The following data cover 14 crystals that contain carbon. For each, the table gives the minimum optical phonon frequency, longitudinal speed of sound, Young's modulus and elastic constant C13, calculated with PBEsol in the unnamed plane-wave code.

```json
[
  {"crystal": "TiTaNb2C4", "structure": "I-4m2", "min. optical phonon at Γ (cm⁻¹)": 163, "longitudinal speed of sound (km/s)": 8.323, "Young's modulus (GPa)": 551.05, "C13 (GPa)": 117},
  {"crystal": "Nb2V2CN3", "structure": "P3m1", "min. optical phonon at Γ (cm⁻¹)": 136, "longitudinal speed of sound (km/s)": 9.122, "Young's modulus (GPa)": 525.25, "C13 (GPa)": 164},
  {"crystal": "HfNb2CN2", "structure": "P-3m1", "min. optical phonon at Γ (cm⁻¹)": 113, "longitudinal speed of sound (km/s)": 7.231, "Young's modulus (GPa)": 438.81, "C13 (GPa)": 217},
  {"crystal": "Zr2NbCN2", "structure": "P-3m1", "min. optical phonon at Γ (cm⁻¹)": 143, "longitudinal speed of sound (km/s)": 8.245, "Young's modulus (GPa)": 432.34, "C13 (GPa)": 185},
  {"crystal": "TiAlMo2C2", "structure": "P6_3/mmc", "min. optical phonon at Γ (cm⁻¹)": 70, "longitudinal speed of sound (km/s)": 7.877, "Young's modulus (GPa)": 349.57, "C13 (GPa)": 146},
  {"crystal": "TaNbC2", "structure": "P-6", "min. optical phonon at Γ (cm⁻¹)": 99, "longitudinal speed of sound (km/s)": 6.027, "Young's modulus (GPa)": 232.50, "C13 (GPa)": 209},
  {"crystal": "Ti2RuC", "structure": "P6_3/mmc", "min. optical phonon at Γ (cm⁻¹)": 53, "longitudinal speed of sound (km/s)": 6.789, "Young's modulus (GPa)": 207.54, "C13 (GPa)": 138},
  {"crystal": "HfMo2SiC4", "structure": "P3m1", "min. optical phonon at Γ (cm⁻¹)": 78, "longitudinal speed of sound (km/s)": 6.113, "Young's modulus (GPa)": 142.18, "C13 (GPa)": 151},
  {"crystal": "HfNbC", "structure": "R3m", "min. optical phonon at Γ (cm⁻¹)": 159, "longitudinal speed of sound (km/s)": 4.870, "Young's modulus (GPa)": 139.56, "C13 (GPa)": 111},
  {"crystal": "Zr2TaSiC4", "structure": "P3m1", "min. optical phonon at Γ (cm⁻¹)": 53, "longitudinal speed of sound (km/s)": 6.050, "Young's modulus (GPa)": 138.17, "C13 (GPa)": 122},
  {"crystal": "MnCdC2O6", "structure": "R-3", "min. optical phonon at Γ (cm⁻¹)": 113, "longitudinal speed of sound (km/s)": 5.974, "Young's modulus (GPa)": 105.51, "C13 (GPa)": 77},
  {"crystal": "GeSn2C", "structure": "P-4m2", "min. optical phonon at Γ (cm⁻¹)": 69, "longitudinal speed of sound (km/s)": 4.564, "Young's modulus (GPa)": 99.45, "C13 (GPa)": 58},
  {"crystal": "HfTiAsC", "structure": "P3m1", "min. optical phonon at Γ (cm⁻¹)": 121, "longitudinal speed of sound (km/s)": 4.715, "Young's modulus (GPa)": 76.55, "C13 (GPa)": 129},
  {"crystal": "MgSn3C4N8", "structure": "R-3m", "min. optical phonon at Γ (cm⁻¹)": -134, "longitudinal speed of sound (km/s)": 5.177, "Young's modulus (GPa)": 66.76, "C13 (GPa)": 60}
]
```

The highest Young's modulus in the table belongs to TiTaNb2C4 (551.05 GPa). The lowest Young's modulus belongs to MgSn3C4N8 (66.76 GPa). The longitudinal speed of sound and the Young's modulus tend to go together here. Where the longitudinal speed of sound is higher, the Young's modulus is mostly higher as well. One exception is HfMo2SiC4. Its longitudinal speed of sound is higher than that of TaNbC2 (6.113 km/s against 6.027 km/s), yet its Young's modulus is lower (142.18 GPa against 232.50 GPa). Averaged over the 6 crystals that contain niobium, the Young's modulus is 386.58 GPa, compared with 148.22 GPa for the rest.

Where the table below lists a negative phonon frequency, read it as an imaginary frequency. The structure in that row is therefore not stable in this form. It should be kept in mind that not every crystal listed here is known to be makeable. Some have so far been studied only in calculations.